# Computed surface energy and mean nearest-neighbour distance, films that contain oxygen

Below are 18 films that contain oxygen with their surface energy and mean nearest-neighbour distance, all calculated with MACE-MPA-0 using MACE.

| crystal | crystal structure | film | surface energy (J/m²) | mean nearest-neighbour distance (Å) |
|---|---|---|---|---|
| ScAlO3(001) | Pnma | 5.0 Å | 1.516 | 1.885 |
| Sc2CO(11-20) | P-6m2 | 5.7 Å | 1.369 | 2.111 |
| SiO2(001) | P4_32_12 | 4.6 Å | 1.292 | 1.584 |
| MgCdO2(10-10) | R-3m | 3.6 Å | 1.222 | 2.087 |
| AlInO3(11-20) | R3c | 5.2 Å | 1.121 | 1.926 |
| AlAuO2(11-20) | P6_3/mmc | 5.9 Å | 0.990 | 1.869 |
| TiFe2O5(001) | Cmcm | 15.2 Å | 0.948 | 1.918 |
| SrCu2O3(100) | Cmmm | 3.9 Å | 0.836 | 1.978 |
| ZrHfO4(110) | I4_1/a | 3.6 Å | 0.827 | 2.003 |
| TaAlO4(001) | C2/m | 12.3 Å | 0.772 | 1.879 |
| PbSbAsO6(11-20) | P312 | 10.4 Å | 0.704 | 1.931 |
| LaTaO4(010) | Cmc2_1 | 7.3 Å | 0.680 | 2.037 |
| Li2GeO3(100) | Cmc2_1 | 14.5 Å | 0.609 | 1.820 |
| Sr4Sb2O(100) | I4/mmm | 4.9 Å | 0.565 | 2.789 |
| Tl2CO(11-20) | P3m1 | 7.7 Å | 0.526 | 2.223 |
| TiO2(110) | C2/m | 3.6 Å | 0.479 | 1.821 |
| HfTiO4(010) | P2_1/m | 3.6 Å | 0.417 | 1.875 |
| MgSn2O3(010) | P2_1/m | 4.0 Å | 0.272 | 2.095 |

No clear link between mean nearest-neighbour distance and surface energy appears in these data. With almost equal mean nearest-neighbour distance, 1.885 Å for ScAlO3(001) and 1.918 Å for TiFe2O5(001), the two still differ clearly in surface energy, 1.516 J/m² against 0.948 J/m².